Computed volume per atom and longitudinal speed of sound for a set of crystals of space group P1

We compute the volume per atom and longitudinal speed of sound of 12 crystals of space group P1 with MACE-MPA-0+D3(BJ), using MACE 0.3.16, and collect the results in the table below.

```
crystal,volume per atom (Å³),longitudinal speed of sound (km/s)
Al4In2WO12,10.410,6.587
CaAlGa3O7,13.445,6.110
NaLiY2S4,20.633,5.595
HfSiGe2N4O2,14.366,4.864
SiGe2PbN4O2,14.492,4.537
Hf4As2BrClO4,15.920,4.499
ZrSi3Ge2O12,13.450,4.399
Ge2SnS2O4,17.582,3.841
Ge2SnS5O,22.828,3.715
Ge2SnS4O2,21.240,3.704
InAgTeS,28.647,3.241
Hg2GeSnAs3P,25.700,3.161
```

InAgTeS has the largest volume per atom in the table (28.647 Å³), and Al4In2WO12 has the smallest volume per atom (10.410 Å³). A larger volume per atom mostly goes with a lower longitudinal speed of sound in this set. The trend does not hold for NaLiY2S4 and ZrSi3Ge2O12. Although the volume per atom of NaLiY2S4 is larger (20.633 Å³ against 13.450 Å³), its longitudinal speed of sound is higher (5.595 km/s against 4.399 km/s).